### Computed lattice parameter a, minimum optical phonon frequency, density and shear modulus for a set of crystals of space group I-42d that contain phosphorus

This table gives lattice parameter a, minimum optical phonon frequency, density and shear modulus for 15 crystals of space group I-42d that contain phosphorus. The values are not measured. They were calculated with PET-OMAD-S, using UPET 0.3.1.

| crystal | a (Å) | min. optical phonon at Γ (cm⁻¹) | density (g/cm³) | shear modulus (GPa) |
|---|---|---|---|---|
| Ga2BiP | 5.89 | 46.32 | 6.31 | 29.46 |
| In2AsP | 5.99 | 56.72 | 5.20 | 28.64 |
| CdGeP2 | 5.72 | 57.83 | 4.63 | 33.31 |
| CuSnP2 | 5.47 | 66.32 | 4.89 | 12.06 |
| Ga2SbP | 5.78 | 68.22 | 5.10 | 37.13 |
| ZnSnP2 | 5.62 | 78.77 | 4.58 | 35.94 |
| CuSiP2 | 5.25 | 90.72 | 3.65 | 16.57 |
| CuGeP2 | 5.30 | 91.88 | 4.49 | 20.03 |
| ZnGeP2 | 5.43 | 93.20 | 4.21 | 47.01 |
| BeSnP2 | 5.37 | 95.59 | 4.03 | 44.09 |
| GaAlP2 | 5.45 | 105.75 | 3.25 | 43.76 |
| CuPN2 | 4.41 | 111.52 | 5.38 | 96.97 |
| NaPN2 | 4.98 | 150.47 | 3.14 | 87.14 |
| Si2BP | 4.95 | 196.41 | 2.70 | 83.99 |
| LiPN2 | 4.54 | 302.67 | 2.93 | 98.83 |

The density is highest for Ga2BiP, at 6.31 g/cm³, and lowest for Si2BP, at 2.70 g/cm³. When the crystals are compared by minimum optical phonon frequency, those with a higher minimum optical phonon frequency mostly have a lower density. Compare CuPN2 and ZnSnP2. CuPN2 has the higher minimum optical phonon frequency, 111.52 cm⁻¹ against 78.77 cm⁻¹. Its density, however, is higher: 5.38 g/cm³ against 4.58 g/cm³.